# Computed maximum zone-centre phonon frequency without LO shift and volume per atom for selected crystals that contain molybdenum

We calculated the maximum zone-centre phonon frequency without LO shift and volume per atom for 11 crystals that contain molybdenum with LDA in CP2K 2026.2. The results are given in the table.

| crystal | structure | max. phonon at Γ, no LO shift (cm⁻¹) | volume per atom (Å³) |
|---|---|---|---|
| MoSe2 | P6_3/mmc | 355.6 | 19.68 |
| MoP | NiAs type | 471.4 | 13.97 |
| MoP | WC type | 421.9 | 13.97 |
| MoSnS4 | P-6m2 | 432.7 | 18.76 |
| ZrMoS4 | P-6m2 | 427.8 | 18.72 |
| Mo2Te3Se | P3m1 | 317.6 | 23.41 |
| ZrMo2 | cubic Laves | 348.2 | 17.49 |
| MoN | WC type | 527.7 | 9.81 |
| MoSb | WC type | 258.1 | 19.09 |
| MoSnSe4 | P2/m | 252.7 | 22.19 |
| MoSeS | P-6m2 | 463.8 | 18.24 |

The highest maximum zone-centre phonon frequency without LO shift in the table belonged to MoN, at 527.7 cm⁻¹, while MoSnSe4 had the lowest maximum zone-centre phonon frequency without LO shift, at 252.7 cm⁻¹. Crystals with a higher maximum zone-centre phonon frequency without LO shift mostly had a smaller volume per atom, though the tendency was not strict. One exception was MoSnS4. Its maximum zone-centre phonon frequency without LO shift of 432.7 cm⁻¹ was higher than the 348.2 cm⁻¹ of ZrMo2, but its volume per atom of 18.76 Å³ was larger than the 17.49 Å³ of ZrMo2.